# Results for crystals that contain caesium, band gap and mean nearest-neighbour distance

What follows is a table of band gap and mean nearest-neighbour distance for 13 crystals that contain caesium, computed with PW91 in GPAW 26.7.0.

\begin{tabular}{lrrr}
\hline
crystal & structure & band gap (eV) & mean nearest-neighbour distance (Å) \\
\hline
CsAlO2 & Fd-3m & 4.3 & 2.186 \\
CsCdH3 & cubic perovskite & 0.0 & 2.336 \\
CsCdF3 & cubic perovskite & 3.2 & 2.455 \\
Cs2GeCl6 & Fm-3m & 2.2 & 2.650 \\
Cs2SnCl6 & Fm-3m & 2.7 & 2.766 \\
Cs2PbCl6 & Fm-3m & 1.4 & 2.846 \\
CsCdBr3 & cubic perovskite & 0.7 & 3.032 \\
Cs2SnI6 & Fm-3m & 0.2 & 3.207 \\
CsKCl2 & P4/mmm & 4.7 & 3.384 \\
CsBr & CsCl type & 4.3 & 3.792 \\
CsI & CsCl type & 3.7 & 4.033 \\
CsK3 & Fm-3m & 0.0 & 4.729 \\
CsRb & P4/mmm & 0.0 & 5.231 \\
\hline
\end{tabular}

Comparing mean nearest-neighbour distance with band gap across the table, I don't see a clear pattern. With only one element changing down its group, Cs2GeCl6 2.2 eV, Cs2SnCl6 2.7 eV, Cs2PbCl6 1.4 eV, the band gap shows no single direction.